## The density of states near the Fermi level, density, band gap and formation energy of crystals that contain indium

The table lists the density of states near the Fermi level, density, band gap and formation energy of 8 crystals that contain indium, all calculated with r2SCAN+D4 in VASP 6.6.1.

| crystal | structure | DOS within 0.2 eV of the Fermi level (states/eV per atom) | density (g/cm³) | band gap (eV) | formation energy (eV/atom) |
|---|---|---|---|---|---|
| AgInTe2 | P4/mmm | 0.427 | 7.39 | 0.0 | -0.24 |
| In2Te3 | R-3m | 0.227 | 6.53 | 0.0 | -0.37 |
| InN | WC type | 0.079 | 8.21 | 0.0 | 0.38 |
| AgInTe2 | R-3m | 0.460 | 7.40 | 0.0 | -0.27 |
| InSe | zinc blende | 0.585 | 4.71 | 0.0 | -0.33 |
| InSe | NiAs type | 0.311 | 6.42 | 0.0 | -0.52 |
| InP2BrO4 | P4/mmm | 0.110 | 5.16 | 0.0 | -1.10 |
| NaInI4 | P3m1 | 0.624 | 5.04 | 0.0 | -0.89 |

The highest formation energy belongs to InN (0.38 eV/atom), the lowest formation energy to InP2BrO4 (-1.10 eV/atom). As a rule, though not without exceptions, a higher density goes with a higher formation energy in this table. InSe (NiAs type) and InSe (zinc blende) go against the tendency. With 6.42 g/cm³ against 4.71 g/cm³, the density of InSe (NiAs type) is higher, while its formation energy, -0.52 eV/atom, is lower than that of InSe (zinc blende), -0.33 eV/atom.